We calculated the substitution energy and distance to the site's neighbours of 18 antimony-doped crystals that contain selenium with PET-OMat-S+D3(BJ), using UPET 0.3.1. The values are collected below.

```
crystal      crystal structure                                                                defect  substitution energy (eV)  mean distance to neighbours (Å)
MgZnSe2                   P3m1                                            Sb-doped, cell of 36 atoms                       2.3                           2.5973
Al3Ga5Se4S4               P3m1                                            Sb-doped, cell of 48 atoms                       2.9                           2.6031
Pt3SnSe2S6                P3m1                                            Sb-doped, cell of 36 atoms                       0.5                           2.6101
ZrSnSeS3                  P3m1                                            Sb-doped, cell of 24 atoms                       1.0                           2.6444
CrWSe2S2                  P3m1    Sb-doped, −2% biaxial strain in the (0001) plane, cell of 24 atoms                       1.8                           2.6461
Sn2SeS3                   P3m1                                            Sb-doped, cell of 24 atoms                       1.0                           2.6597
Se                      P3_121                                            Sb-doped, cell of 27 atoms                       0.1                           2.6764
WMoSe3S                   P3m1                                            Sb-doped, cell of 36 atoms                       4.4                           2.6822
TiSn3Se5S3                P3m1                                            Sb-doped, cell of 36 atoms                       0.9                           2.6902
WMoTeSe3                  P3m1                                            Sb-doped, cell of 24 atoms                       0.7                           2.7253
WMoSe2S2                  P3m1                                            Sb-doped, cell of 24 atoms                       2.1                           2.7262
Mo2TeSe3                  P3m1  Sb-doped, −1.5% biaxial strain in the (0001) plane, cell of 24 atoms                       1.5                           2.7361
Mo2Se3S                   P3m1                                            Sb-doped, cell of 24 atoms                       1.5                           2.7483
WMo2Se3S3                   Cm                                            Sb-doped, cell of 27 atoms                       1.4                           2.7498
MoTeSe                   P-6m2                                            Sb-doped, cell of 24 atoms                       0.8                           2.7511
In4TeSe2S                 P3m1                                            Sb-doped, cell of 32 atoms                       1.6                           2.7932
GaIn3Te2Se2               P3m1                                            Sb-doped, cell of 32 atoms                       1.3                           2.8035
In4Te2SeS                 P3m1                                            Sb-doped, cell of 32 atoms                       1.4                           2.8101
```

At the two ends of the substitution energy range are Sb-doped WMoSe3S, with 4.4 eV, and Sb-doped Se, with 0.1 eV. We see no clear link between the substitution energy and the distance to the site's neighbours among these crystals.